Crystals of four elements: calculated transverse speed of sound, density, formation energy and minimum optical phonon frequency

The transverse speed of sound, density, formation energy and minimum optical phonon frequency of 13 crystals of four elements were obtained from PET-MAD-S 1.6 calculations performed with UPET and are collected in the table.

| crystal | structure | transverse speed of sound (km/s) | density (g/cm³) | formation energy (eV/atom) | min. optical phonon at Γ (cm⁻¹) |
|---|---|---|---|---|---|
| ZrHf2C2N | I4mm | 3.903 | 10.8 | −1.4303 | 114.85 |
| Hf2V2CN3 | C2/m | 3.649 | 10.3 | −1.3579 | 115.17 |
| HfNbCN | P-6m2 | 3.338 | 9.2 | −1.0823 | 170.99 |
| Ti2TaNbN4 | P2/m | 3.808 | 8.8 | −1.5529 | −226.63 |
| Zr2TiMoN4 | P2/m | 4.185 | 7.3 | −1.5214 | −187.40 |
| ZnHg2Te2Se | Imm2 | 1.533 | 7.2 | −0.3654 | 19.76 |
| Y2GaIn3N6 | Cm | 2.686 | 6.0 | −0.6701 | 74.15 |
| In2Cu2SeS3 | C2 | 2.154 | 5.0 | −0.6319 | 60.62 |
| Ga2CuAsS2 | I-4m2 | 2.755 | 4.7 | −0.6020 | 72.61 |
| LuAlGa2S6 | R3 | 2.600 | 4.6 | −1.1651 | 70.96 |
| Al5Ga3As4N4 | Cm | 2.899 | 4.4 | −0.2871 | 55.31 |
| NaLiBrCl | R3m | 2.332 | 2.8 | −1.9660 | 90.16 |
| K4GeCS6 | P-62m | 1.890 | 2.1 | −0.8822 | 31.35 |

The density and the transverse speed of sound are found to rise together in most cases. Not every pair fits. For ZnHg2Te2Se the density is 7.2 g/cm³ and the transverse speed of sound is 1.533 km/s. For Al5Ga3As4N4 they are 4.4 g/cm³ and 2.899 km/s. The transverse speed of sound of ZnHg2Te2Se is lower, although its density is higher. The transverse speed of sound ranges from 1.533 km/s for ZnHg2Te2Se to 4.185 km/s for Zr2TiMoN4. Imaginary phonon frequencies are represented in the table by negative numbers. When at least one is found, the structure cannot be regarded as stable in this form.